The table below lists the maximum shift of a host atom and outward shift of the neighbours of 12 point defects in crystals that contain germanium. All values were calculated with Tersoff in LAMMPS 22 Jul 2025.

```
crystal  crystal structure                                                                                       defect  max. shift of a host atom (Å)  mean outward shift of neighbours (Å)
Si5Ge3                  Cm                                            Ge-on-Si antisite (site 2 of 5), cell of 32 atoms                           0.03                                  0.03
Si3Ge7                 R3m                                            Ge-on-Si antisite (site 2 of 3), cell of 30 atoms                           0.04                                  0.03
SiGe9                  R3m                                            Si-on-Ge antisite (site 2 of 9), cell of 30 atoms                           0.04                                 -0.03
SiGe5                 P3m1                                            Si-on-Ge antisite (site 2 of 5), cell of 24 atoms                           0.04                                 -0.03
Si3Ge2                Imm2                                            Ge-on-Si antisite (site 4 of 6), cell of 30 atoms                           0.04                                  0.04
Si9Ge                  R3m                                                          Si-on-Ge antisite, cell of 40 atoms                           0.04                                 -0.03
SiGe7                   Cm                                                   Ge vacancy (site 5 of 7), cell of 31 atoms                           0.12                                  0.09
Si2Ge                 P3m1                                                  Ge vacancy (next to 4 Ge), cell of 35 atoms                           0.14                                  0.07
Si3Ge5               P-43m                                                                 Si vacancy, cell of 31 atoms                           0.14                                  0.14
Si4Ge                   Cm                                                   Ge vacancy (site 2 of 2), cell of 29 atoms                           0.23                                  0.18
SiGe                  Imm2  Si vacancy (next to 2 Ge and 2 Si), −1% biaxial strain in the (001) plane, cell of 31 atoms                           0.82                                  0.18
Ge                P4_32_12                                                   Ge vacancy (site 1 of 2), cell of 23 atoms                           0.91                                  0.46
```

There is a tendency here: a larger outward shift of the neighbours usually goes along with a larger maximum shift of a host atom. The trend is not followed by the Ge-on-Si antisite in Si5Ge3 and the Si-on-Ge antisite in SiGe9. The outward shift of the neighbours of the Ge-on-Si antisite in Si5Ge3 is larger (0.03 Å, against -0.03 Å for the Si-on-Ge antisite in SiGe9), while the maximum shift of a host atom of the Ge-on-Si antisite in Si5Ge3, at 0.03 Å, is smaller than the 0.04 Å of the Si-on-Ge antisite in SiGe9.